I ran r2SCAN calculations in VASP 6.6.1 on 14 point defects in crystals that contain strontium to get their maximum gap near the Fermi level and change in volume per atom. The table gives the results.

```
crystal,crystal structure,defect,max. gap near the Fermi level (eV),change in volume (%)
SrCO3,R-3c,"Cd-doped, cell of 40 atoms",4.7,-3.4
SrSiO3,cubic perovskite,"Ag-doped, cell of 40 atoms",3.7,-0.6
BaSrHfTiO6,F-43m,"La-doped, cell of 40 atoms",3.1,-0.5
Sr2ZnBiP,P2_1/m,"Sb-doped, cell of 30 atoms",0.6,-0.5
Sr3AlAs3,Cmce,"Si-doped, cell of 28 atoms",1.1,-0.5
SrCd2As2,P-3m1,"In-doped, cell of 30 atoms",0.3,1.1
SrCl2,fluorite,6.25% Se,4.6,1.4
SrClF,P4/nmm,"Br-doped, cell of 24 atoms",6.3,1.4
SrSi6N8,Imm2,12.5% C,1.8,1.9
BaSrTi2O6,Amm2,16.7% F,2.5,2.1
SrHfO3,Imma,16.7% F,4.5,2.2
SrZrO3,cubic perovskite,16.7% N,2.2,2.3
BaSr2Ti3O9,P-3m1,"Hf-doped, cell of 30 atoms",2.4,2.4
SrO,rock salt,"Se-doped, cell of 32 atoms",3.5,5.0
```

The change in volume per atom ranges from -3.4 % for Cd-doped SrCO3 to 5.0 % for Se-doped SrO. The maximum gap near the Fermi level and the change in volume per atom appear unrelated here.